### The formation energy and minimum direct gap of some crystals that contain oxygen

We calculated the formation energy and minimum direct gap of 9 crystals that contain oxygen with PBEsol. The calculations were run in VASP. The results are in the table.

| crystal | structure | formation energy (eV/atom) | minimum direct gap (eV) |
|---|---|---|---|
| Rb2Sn2O3 | R-3m | -1.4884 | 1.0 |
| TiPbBi2O6 | Pmm2 | -1.6950 | 1.5 |
| ScFeO3 | R32 | -2.3475 | 0.9 |
| Ba2TiPbO6 | Pmm2 | -2.5055 | 0.9 |
| ScNb2GaO8 | C222 | -2.7720 | 2.1 |
| SrCaHfSnO6 | I-4 | -2.9162 | 4.1 |
| SrHfAl2O6 | Imm2 | -3.1923 | 4.0 |
| Zr3SiO8 | Immm | -3.2193 | 2.5 |
| LaLuMgO4 | Aem2 | -3.2325 | 4.0 |

Crystals with a larger minimum direct gap mostly have a lower formation energy. This is a trend, not a strict rule. An exception is TiPbBi2O6. Its minimum direct gap is larger than that of Ba2TiPbO6, at 1.5 eV against 0.9 eV. Its formation energy is higher, though, at -1.6950 eV/atom against -2.5055 eV/atom. One more exception is SrCaHfSnO6 compared with Zr3SiO8. Its minimum direct gap is larger, 4.1 eV against 2.5 eV. Its formation energy is higher, -2.9162 eV/atom against -3.2193 eV/atom. Of all the crystals, Rb2Sn2O3 has the highest formation energy (-1.4884 eV/atom). LaLuMgO4 has the lowest formation energy (-3.2325 eV/atom).